The values in this table were calculated, not taken from elsewhere: effective electron mass and formation energy for 12 crystals of space group R3m, from PBE runs in the unnamed code.

| crystal | electron mass (mₑ) | formation energy (eV/atom) |
|---|---|---|
| YSc2In2N5 | 0.564 | -0.9225 |
| HfSi6C7 | 1.054 | -0.1763 |
| Al4SbAs2P | 0.342 | -0.4031 |
| YSc2Ga2N5 | 0.434 | -1.0115 |
| Cs2InTlCl6 | 0.203 | -1.4841 |
| YSc2Al2N5 | 0.326 | -1.4270 |
| Zn2Pb2Te3Se | 0.454 | -0.3639 |
| Cd5SeS4 | 0.101 | -0.6483 |
| Cd8TeSe4S3 | 0.065 | -0.6001 |
| Ga5AsP4 | 0.084 | -0.4095 |
| Mg4TeSe3 | 0.190 | -1.1437 |
| Al3InSb2P2 | 0.093 | -0.2742 |

Plotting the formation energy against the effective electron mass for these crystals gave no clear pattern. With only one element replaced by the next one down its group, the effective electron mass went up each time (YSc2Al2N5 0.326 mₑ, YSc2Ga2N5 0.434 mₑ, YSc2In2N5 0.564 mₑ).